Listed below are the calculated density and mean nearest-neighbour distance of 9 crystals of space group P3m1. The calculations were done with r2SCAN+rVV10 in VASP 6.6.1. Unlike the other columns, the mean atomic mass does not come from the calculations but simply from the formula.

```json
[
  {"crystal": "W2Te3Se", "mean atomic mass (u)": 138.2, "density (g/cm³)": 9.39, "mean nearest-neighbour distance (Å)": 2.6665},
  {"crystal": "SnPb", "mean atomic mass (u)": 163.0, "density (g/cm³)": 8.44, "mean nearest-neighbour distance (Å)": 3.0473},
  {"crystal": "Hg3Te2Se", "mean atomic mass (u)": 156.0, "density (g/cm³)": 7.84, "mean nearest-neighbour distance (Å)": 2.7488},
  {"crystal": "NbMoSe3S", "mean atomic mass (u)": 76.3, "density (g/cm³)": 6.10, "mean nearest-neighbour distance (Å)": 2.5241},
  {"crystal": "BSb", "mean atomic mass (u)": 66.3, "density (g/cm³)": 6.04, "mean nearest-neighbour distance (Å)": 2.2490},
  {"crystal": "Ga2InSb3", "mean atomic mass (u)": 103.3, "density (g/cm³)": 5.60, "mean nearest-neighbour distance (Å)": 2.6738},
  {"crystal": "Ga4TeSe2S", "mean atomic mass (u)": 74.6, "density (g/cm³)": 4.91, "mean nearest-neighbour distance (Å)": 2.4532},
  {"crystal": "Si2SnC3", "mean atomic mass (u)": 35.2, "density (g/cm³)": 4.63, "mean nearest-neighbour distance (Å)": 1.8732},
  {"crystal": "AlGa2SbP2", "mean atomic mass (u)": 58.4, "density (g/cm³)": 4.25, "mean nearest-neighbour distance (Å)": 2.4013}
]
```

At the two ends of the range in density are W2Te3Se, with 9.39 g/cm³, and AlGa2SbP2, with 4.25 g/cm³. Looking down the table, one sees that the mean atomic mass mostly follows the density: crystals with a higher density usually have a higher mean atomic mass. W2Te3Se is an exception to this trend: its density is higher than that of SnPb (9.39 g/cm³ against 8.44 g/cm³), yet its mean atomic mass is lower (138.2 u against 163.0 u). The volume per atom is 32.04 Å³ for SnPb and 24.45 Å³ for W2Te3Se. Since density is mean atomic mass over volume per atom, this larger volume makes SnPb the less dense crystal even though its atoms are heavier on average.